Calculations with PBEsol in VASP give the minimum optical phonon frequency, maximum zone-centre phonon frequency without LO shift, volume per atom and c-axis product of resistivity and mean free path of the 8 crystals that contain antimony listed below.

| crystal | structure | min. optical phonon at Γ (cm⁻¹) | max. phonon at Γ, no LO shift (cm⁻¹) | volume per atom (Å³) | c-axis product of resistivity and mean free path (×10⁻¹⁶ Ω m²) |
|---|---|---|---|---|---|
| Ag2AuSb | P-6m2 | 30.3 | 155.95 | 19.186 | 14.341 |
| Ag2AuSb | P-3m1 | 40.7 | 162.18 | 19.210 | 12.084 |
| InAu2Sb | P-6m2 | 56.9 | 163.10 | 22.359 | 15.150 |
| InAg2Sb | P-6m2 | 85.1 | 188.69 | 22.363 | 16.187 |
| AgPdSnSb | P3m1 | 80.5 | 193.58 | 21.396 | 16.876 |
| Zr2GaSb3 | P-4m2 | 86.7 | 205.65 | 21.915 | 93.968 |
| InCu2Sb | P-6m2 | 111.5 | 232.90 | 18.326 | 14.514 |
| Zr2AlSb3 | P-4m2 | 86.8 | 291.39 | 22.068 | 125.105 |

The c-axis product of resistivity and mean free path ranges from 12.084 ×10⁻¹⁶ Ω m² for Ag2AuSb (P-3m1) to 125.105 ×10⁻¹⁶ Ω m² for Zr2AlSb3. There is a tendency for the maximum zone-centre phonon frequency without LO shift to be higher in crystals whose c-axis product of resistivity and mean free path is larger. InAg2Sb and InCu2Sb go against the tendency. With 16.187 ×10⁻¹⁶ Ω m² against 14.514 ×10⁻¹⁶ Ω m², the c-axis product of resistivity and mean free path of InAg2Sb is larger, while its maximum zone-centre phonon frequency without LO shift, 188.69 cm⁻¹, is lower than that of InCu2Sb, 232.90 cm⁻¹. The series InCu2Sb 14.514 ×10⁻¹⁶ Ω m², InAg2Sb 16.187 ×10⁻¹⁶ Ω m², InAu2Sb 15.150 ×10⁻¹⁶ Ω m² replaces one element by the next one down its group. The c-axis product of resistivity and mean free path does not change in one direction along it.